For 18 crystals of three elements, the formation energy, maximum atomic spin moment and volume per atom were computed with PBE in VASP. The table shows them. The mean atomic mass is not an output of the calculations but is fixed by the formula.

```
crystal,formation energy (eV/atom),max. spin moment of an atom (μB),mean atomic mass (u),volume per atom (Å³)
Mn3Pt20P6 (Fm-3m),-0.256,4.25,146.6,15.51
HfCo2Pt2 (I4/mmm),-0.376,1.73,137.3,15.79
FeAuTe2 (P-3m1),0.071,1.23,127.0,21.62
FeWSn2 (P2_1),0.388,2.16,119.3,18.16
TaFeGe (Pnma),-0.311,0.00,103.1,14.24
La2Mn2In (P4/mbm),0.014,3.19,100.5,24.84
Sr2Mn2Pb (Pbam),0.240,3.67,98.5,28.74
V2Co9W (R3m),-0.140,0.00,68.0,11.08
Nb6Mn16Ge7 (Fm-3m),-0.157,1.77,67.1,13.42
MnZnNi2 (Pmmm),-0.163,3.42,59.4,12.19
Y3Mn6Al2 (I-42m),-0.075,2.98,59.1,17.93
LiMn2Ge3 (I4_1/amd),-0.034,2.67,55.8,14.10
LaNi9Si4 (I4/mcm),-0.588,0.00,55.7,12.58
Nb2CoB2 (P4/mnc),-0.584,1.18,53.3,11.41
Mg4Co3Ni5 (P6_3/mmc),-0.148,1.43,47.3,13.14
V3MnP3 (C2/m),-0.756,1.16,43.0,12.84
MnZn5O6 (P3m1),-1.414,4.32,39.8,12.62
YFeO3 (cubic perovskite),-2.197,2.38,38.5,10.77
```

On the whole, the formation energy is higher where the volume per atom is larger. Not every pair follows the tendency. HfCo2Pt2 has a larger volume per atom than V2Co9W (15.79 Å³ against 11.08 Å³), yet its formation energy of -0.376 eV/atom is lower than the -0.140 eV/atom of V2Co9W. Mn3Pt20P6 is another exception. Its volume per atom is larger than that of Mg4Co3Ni5 (15.51 Å³ against 13.14 Å³), yet its formation energy is lower (-0.256 eV/atom against -0.148 eV/atom).